# Longitudinal speed of sound, Young's modulus, transverse speed of sound and mean nearest-neighbour distance of crystals of space group P4/mmm that contain platinum: calculated values

Calculations were carried out with LAMMPS at the EAM level for 9 crystals of space group P4/mmm that contain platinum. The longitudinal speed of sound, Young's modulus, transverse speed of sound and mean nearest-neighbour distance obtained are listed below.

```
crystal   longitudinal speed of sound (km/s)  Young's modulus (GPa)  transverse speed of sound (km/s)  mean nearest-neighbour distance (Å)
CuPt                                   3.958                  143.2                             1.760                                2.616
TiAgPt2                                4.102                  123.3                             1.757                                2.808
FePt                                   4.240                  160.2                             1.895                                2.619
CuAgPt2                                4.293                  180.6                             2.009                                2.690
PdPt                                   4.566                  177.8                             1.941                                2.743
Fe3Pd2Pt                               4.634                  153.8                             2.161                                2.628
FeCo6Pt                                4.714                  137.4                             2.148                                2.507
Co2PdPt                                4.722                  179.8                             2.223                                2.614
AlNi6Pt                                4.841                  156.1                             2.396                                2.538
```

Of all entries, AlNi6Pt has the highest longitudinal speed of sound and CuPt the lowest, with 4.841 km/s and 3.958 km/s respectively. Crystals with a higher transverse speed of sound tend to have a higher longitudinal speed of sound as well. A departure from this tendency is seen for CuPt and TiAgPt2. Although the transverse speed of sound of CuPt (1.760 km/s) is higher than that of TiAgPt2 (1.757 km/s), its longitudinal speed of sound is lower, at 3.958 km/s against 4.102 km/s. A mean longitudinal speed of sound of 4.641 km/s is obtained for the 3 crystals that contain palladium, compared with 4.358 km/s for the rest.